Elastic constant C11, elastic constant C44, mean nearest-neighbour distance and density of crystals that contain aluminium

This report covers 10 crystals that contain aluminium. Their elastic constant C11, elastic constant C44, mean nearest-neighbour distance and density were obtained from PET-MAD-S 1.6 calculations carried out with UPET 0.3.1.

| crystal | structure | C11 (GPa) | C44 (GPa) | mean nearest-neighbour distance (Å) | density (g/cm³) |
|---|---|---|---|---|---|
| Al2Ga3InN6 | P31m | 342.81 | 93 | 1.9301 | 5.5 |
| AlGa4Sb3As2 | R3m | 101.70 | 30 | 2.5400 | 5.1 |
| YScAlN3 | P3m1 | 355.87 | 129 | 2.2168 | 4.9 |
| VAlGe2 | R3m | 101.93 | 13 | 2.4859 | 4.9 |
| AlIn2Sb2P | I-4m2 | 87.95 | 33 | 2.6319 | 4.9 |
| YSc2AlN4 | R3m | 372.99 | 138 | 2.2203 | 4.8 |
| Y2Sc5AlN8 | P4/mmm | 354.54 | 145 | 2.1943 | 4.7 |
| GaAl3As4 | P-43m | 102.63 | 52 | 2.4582 | 4.1 |
| Ti3AlSi | Pm-3m | 281.26 | 15 | 2.4844 | 3.4 |
| Al5PC3 | P6_3mc | 222.91 | 67 | 2.0371 | 2.8 |

Most crystals with a higher elastic constant C44 also show a higher elastic constant C11, but this holds as a tendency rather than a rule. Compare AlIn2Sb2P with VAlGe2. Although AlIn2Sb2P has a higher elastic constant C44 (33 GPa versus 13 GPa), its elastic constant C11 is lower (87.95 GPa versus 101.93 GPa). GaAl3As4 and Ti3AlSi do not follow the tendency either. With 52 GPa for GaAl3As4 and 15 GPa for Ti3AlSi, the elastic constant C44 is higher for GaAl3As4, while the elastic constant C11 is lower for GaAl3As4, at 102.63 GPa against 281.26 GPa. The elastic constant C44 spans the range from 13 GPa for VAlGe2 to 145 GPa for Y2Sc5AlN8. If we split the table into the 3 crystals that contain yttrium and the rest, the mean elastic constant C44 comes out at 137 GPa and 43 GPa respectively.